Listed are 8 films that contain aluminium with their ionisation energy, electron affinity and band gap, all computed at the r2SCAN+D3(BJ) level in GPAW. All calculations use structures relaxed earlier with r2SCAN.

```
crystal,crystal structure,film,ionisation energy (eV),electron affinity (eV),band gap (eV)
Al3As2P(11-20),P3m1,4.0 Å,6.1,3.62,2.5
AlP(10-10),wurtzite,16.7 Å,5.9,3.74,2.2
AlGaInP3(010),Cm,7.9 Å,5.7,4.02,1.7
AlGa4As5(010),Cm,4.0 Å,5.6,3.59,2.0
AlGa2As2P(010),Imm2,7.9 Å,5.5,4.06,1.4
AlIn2As3(100),I-4m2,10.5 Å,5.2,4.11,1.1
AlGaPN(11-20),P3m1,8.7 Å,5.2,4.09,1.1
AlGa2SbAs2(100),I-4m2,8.2 Å,5.0,3.97,1.0
```

Crystals with a higher ionisation energy mostly have a larger band gap. The tendency fails for AlGaInP3(010) compared with AlGa4As5(010): ionisation energy 5.7 eV against 5.6 eV, yet band gap 1.7 eV against 2.0 eV, so its band gap is smaller despite its higher ionisation energy. Of these crystals, Al3As2P(11-20) has the largest band gap, at 2.5 eV, and AlGa2SbAs2(100) the smallest band gap, at 1.0 eV.